Calculated elastic constant C33 and elastic constant C12 for crystals that contain selenium

Calculations with PET-OMat-S in UPET give the elastic constant C33 and elastic constant C12 of the 15 crystals that contain selenium shown in the table.

```
crystal      structure  C33 (GPa)  C12 (GPa)
SnSe2            I-42d       21.1         −1
HgSe            P3_221       32.3          5
HgCdSe2          P-4m2       52.5         24
Pb4TeSe2S          R3m       58.8         24
MnCrSe2          P-3m1       60.0         23
Mg4Se3S           P3m1       69.2         40
Ag3Se2         P-42_1m       73.3         40
In6TeSe2S12       I4/m       73.9        −10
MgHg3SeS3          R3m       77.1         39
MgZn3Te2Se2       P3m1       88.0         33
Zn3SeS2          I-4m2       89.8         27
Zn2TeSe           P3m1       94.4         35
ZrCdSeO2        P4/mmm       97.5         74
Ni6SbSe2          I4mm      174.6         89
Mn3RuSe8           R-3      278.7         70
```

Reading down the elastic constant C12 column, the highest value is that of Ni6SbSe2, 89 GPa, and the lowest value is that of In6TeSe2S12, −10 GPa. A higher elastic constant C12 mostly goes with a higher elastic constant C33 in this table. Compare HgCdSe2 and In6TeSe2S12: the elastic constant C12 is 24 GPa for HgCdSe2 and −10 GPa for In6TeSe2S12, so HgCdSe2 has the higher elastic constant C12. Its elastic constant C33, however, is lower: 52.5 GPa against 73.9 GPa.

The calculations leave open whether each of these crystals can be made. Some exist only on paper.